Volume per atom, density and minimum direct gap of crystals that contain oxygen

We calculated the volume per atom, density and minimum direct gap of 19 crystals that contain oxygen with LDA+U, running the calculations in the unnamed code. The table gathers the results.

| crystal | structure | volume per atom (Å³) | density (g/cm³) | minimum direct gap (eV) |
|---|---|---|---|---|
| CsLiMoO4 | F-43m | 20.1 | 3.538 | 4.48 |
| ZrHfO4 | P-4m2 | 10.7 | 8.624 | 4.31 |
| La2MgSiO6 | R-3 | 10.6 | 6.664 | 4.10 |
| SiGeN2O | P2_1 | 12.6 | 3.810 | 3.98 |
| SrCaHf2O6 | P4/mmm | 13.3 | 7.244 | 3.74 |
| SiGeO4 | Cmmm | 8.4 | 5.434 | 3.41 |
| ZrSiN2O | P2_1 | 15.3 | 3.542 | 3.25 |
| YAgO2 | P6_3/mmc | 15.7 | 6.066 | 3.01 |
| TiSiN2O | P2_1 | 13.8 | 2.878 | 2.79 |
| ZrTiO4 | P-4m2 | 10.1 | 5.569 | 2.77 |
| KLaZr2O6 | Fm-3m | 13.6 | 5.553 | 2.64 |
| YAuO2 | P6_3/mmc | 15.7 | 8.404 | 2.50 |
| SrCaTi2O6 | P4/mmm | 11.3 | 4.684 | 2.44 |
| KGe2BiO6 | I-42m | 10.6 | 7.650 | 1.36 |
| Ba2TiPbO6 | Amm2 | 13.9 | 7.475 | 1.36 |
| ZrGeO4 | P-4m2 | 10.2 | 6.162 | 1.20 |
| KPb2BiO6 | I-42m | 14.2 | 8.842 | 1.15 |
| Al4O5 | Cmcm | 10.0 | 3.478 | 1.09 |
| Cu2O | Pn-3m | 12.5 | 6.339 | 1.07 |

The largest minimum direct gap belongs to CsLiMoO4 (4.48 eV), the smallest to Cu2O (1.07 eV). The minimum direct gap and the density do not follow each other in any clear way across these crystals. If we take only the crystals that contain silicon, there are 5 of them, and their mean minimum direct gap is 3.51 eV. The remaining ones come to 2.37 eV.